Below are work function and density of states near the Fermi level of 7 films with (010) faces. We calculated them with GPAW 26.7.0 at the PBEsol level.

```json
[
  {"crystal": "NiAs2(010)", "crystal structure": "Pnnm", "film": "11.5 Å", "work function (eV)": 4.881, "DOS within 0.2 eV of the Fermi level (states/eV per atom)": 0.5},
  {"crystal": "In5Sn(010)", "crystal structure": "C2/m", "film": "5.1 Å", "work function (eV)": 3.989, "DOS within 0.2 eV of the Fermi level (states/eV per atom)": 0.5},
  {"crystal": "CoNiSi2(010)", "crystal structure": "Pmc2_1", "film": "11.5 Å", "work function (eV)": 4.259, "DOS within 0.2 eV of the Fermi level (states/eV per atom)": 0.5},
  {"crystal": "Co2NF(010)", "crystal structure": "C2/m", "film": "8.5 Å", "work function (eV)": 4.932, "DOS within 0.2 eV of the Fermi level (states/eV per atom)": 0.8},
  {"crystal": "WMo3(010)", "crystal structure": "Immm", "film": "8.9 Å", "work function (eV)": 4.755, "DOS within 0.2 eV of the Fermi level (states/eV per atom)": 0.9},
  {"crystal": "AlCo2Ir(010)", "crystal structure": "Immm", "film": "6.1 Å", "work function (eV)": 4.983, "DOS within 0.2 eV of the Fermi level (states/eV per atom)": 1.0},
  {"crystal": "Al4Co3(010)", "crystal structure": "Cm", "film": "4.1 Å", "work function (eV)": 4.258, "DOS within 0.2 eV of the Fermi level (states/eV per atom)": 1.3}
]
```

Of all entries, AlCo2Ir(010) has the largest work function, 4.983 eV. In5Sn(010) has the smallest one, 3.989 eV. The table shows no clear link between work function and density of states near the Fermi level. The work function of CoNiSi2(010) (4.259 eV) is close to that of Al4Co3(010) (4.258 eV). The density of states near the Fermi level, however, is 0.5 states/eV per atom for CoNiSi2(010) and 1.3 states/eV per atom for Al4Co3(010).